## Crystals that contain germanium: volume per atom, density and density of states near the Fermi level

In this example, 8 crystals that contain germanium are compared. Their volume per atom, density and density of states near the Fermi level were calculated with PBEsol, using VASP 6.6.1.

```json
[
  {"crystal": "Ge5C", "structure": "Imm2", "volume per atom (Å³)": 18.59, "density (g/cm³)": 5.58, "DOS within 0.2 eV of the Fermi level (states/eV per atom)": 0.1},
  {"crystal": "GeSn7", "structure": "Cm", "volume per atom (Å³)": 33.21, "density (g/cm³)": 5.65, "DOS within 0.2 eV of the Fermi level (states/eV per atom)": 0.1},
  {"crystal": "Si3Ge3Pb2C2", "structure": "R3m", "volume per atom (Å³)": 19.28, "density (g/cm³)": 6.38, "DOS within 0.2 eV of the Fermi level (states/eV per atom)": 0.2},
  {"crystal": "NaLiAu2Ge2", "structure": "Imm2", "volume per atom (Å³)": 18.75, "density (g/cm³)": 8.40, "DOS within 0.2 eV of the Fermi level (states/eV per atom)": 0.3},
  {"crystal": "W2GeSn3", "structure": "Cm", "volume per atom (Å³)": 18.18, "density (g/cm³)": 12.12, "DOS within 0.2 eV of the Fermi level (states/eV per atom)": 0.3},
  {"crystal": "GePbC", "structure": "P3m1", "volume per atom (Å³)": 19.41, "density (g/cm³)": 8.32, "DOS within 0.2 eV of the Fermi level (states/eV per atom)": 0.3},
  {"crystal": "WSiGe", "structure": "Fdd2", "volume per atom (Å³)": 14.16, "density (g/cm³)": 11.12, "DOS within 0.2 eV of the Fermi level (states/eV per atom)": 0.4},
  {"crystal": "MnFe2Ge", "structure": "Heusler", "volume per atom (Å³)": 11.07, "density (g/cm³)": 8.97, "DOS within 0.2 eV of the Fermi level (states/eV per atom)": 1.0}
]
```

A higher density of states near the Fermi level mostly goes with a higher density in this table, but not in every case. The trend does not hold everywhere. Compared with W2GeSn3, MnFe2Ge has a higher density of states near the Fermi level (1.0 states/eV per atom against 0.3 states/eV per atom), but its density is lower (8.97 g/cm³ against 12.12 g/cm³).